## The effective electron mass and band gap of crystals that contain scandium as calculated

Calculations with AM05 in SIESTA supply the effective electron mass and band gap of 13 crystals that contain scandium, and the table collects the results. Before these calculations, the crystal structures had been relaxed with a different method, namely r2SCAN. Mean atomic mass is included for comparison, but it comes from the formula and not from the calculations.

| crystal | structure | mean atomic mass (u) | electron mass (mₑ) | band gap (eV) |
|---|---|---|---|---|
| LaScO3 | P3m1 | 46.4 | 1.0 | 3.531 |
| LaSc3O6 | Imm2 | 37.0 | 1.7 | 3.520 |
| Lu2YSc3O9 | P3m1 | 47.8 | 1.4 | 3.333 |
| Sc2GaInO6 | R3 | 37.0 | 0.4 | 3.226 |
| La2ScAlO6 | P-6m2 | 44.6 | 1.0 | 3.213 |
| Sc3ZnGaCdO8 | R3m | 36.5 | 0.3 | 2.717 |
| SrSc2TiO6 | R32 | 32.1 | 1.1 | 2.275 |
| LaScB2S6 | R-3 | 39.8 | 1.0 | 1.831 |
| YScInN3 | Imm2 | 48.5 | 0.4 | 1.084 |
| YScGaN3 | Imm2 | 40.9 | 0.3 | 0.804 |
| LaScB2Te6 | R-3 | 97.1 | 0.7 | 0.798 |
| YScBN3 | Imm2 | 31.1 | 0.4 | 0.763 |
| ScAlGaInAs4 | Pm | 69.5 | 0.1 | 0.696 |

The two ends of the table in effective electron mass are LaSc3O6, with 1.7 mₑ, and ScAlGaInAs4, with 0.1 mₑ, the former having the largest effective electron mass and the latter the smallest effective electron mass. On the whole, the band gap and the effective electron mass rise together: where the band gap is larger, the effective electron mass is mostly larger too, with some exceptions. A counterexample is provided by Sc3ZnGaCdO8, whose band gap of 2.717 eV is larger than the 0.798 eV of LaScB2Te6, while its effective electron mass (0.3 mₑ) is nevertheless smaller than the 0.7 mₑ of LaScB2Te6. A calculation of this sort does not establish that a crystal can be made, and some of the crystals considered here exist only on paper.